Degrees of spin polarisation near the Fermi level for a set of crystals that contain nitrogen

Collected here are the degrees of spin polarisation near the Fermi level of 6 crystals that contain nitrogen, as obtained from LAK calculations in VASP. As for the mean atomic mass, it follows from the formula rather than from the calculations.

```
crystal  structure  degree of spin polarisation (%)  mean atomic mass (u)
GaCo3N       Pm-3m                             16.0                    52
TiCrCN      P4/mmm                             16.9                    31
Hf3VCN3       Amm2                             18.4                    80
HfCr2N3     I4/mmm                             22.2                    54
Ta2CrN3      P-62m                             54.7                    76
Mn3GaN       Pm-3m                             63.3                    50
```

The degree of spin polarisation near the Fermi level spans from 16.0 % for GaCo3N up to 63.3 % for Mn3GaN. Here, mean atomic mass and degree of spin polarisation near the Fermi level vary without any clear connection between them.